PBE calculations in VASP supply the transverse speed of sound and formation energy for the 7 crystals of three elements of this table.

```
crystal,structure,transverse speed of sound (km/s),formation energy (eV/atom)
Mg2PbO4,spinel,2.9,-1.946
TiVSi2,Pmmm,3.5,-0.413
Sc3CuRu2,P-3m1,2.9,-0.485
KLiS,P6_3/mmc,3.2,-1.184
Si2Te3S,C2,1.7,-0.170
ZrTaGe2,Pmmm,2.5,-0.306
HgCdTe2,P3m1,1.4,-0.302
```

The formation energy mostly falls as the transverse speed of sound rises across the table. One exception is TiVSi2. It has a higher transverse speed of sound than Mg2PbO4, 3.5 km/s against 2.9 km/s, but a higher formation energy, −0.413 eV/atom against −1.946 eV/atom. The formation energy ranges from −1.946 eV/atom for Mg2PbO4 to −0.170 eV/atom for Si2Te3S.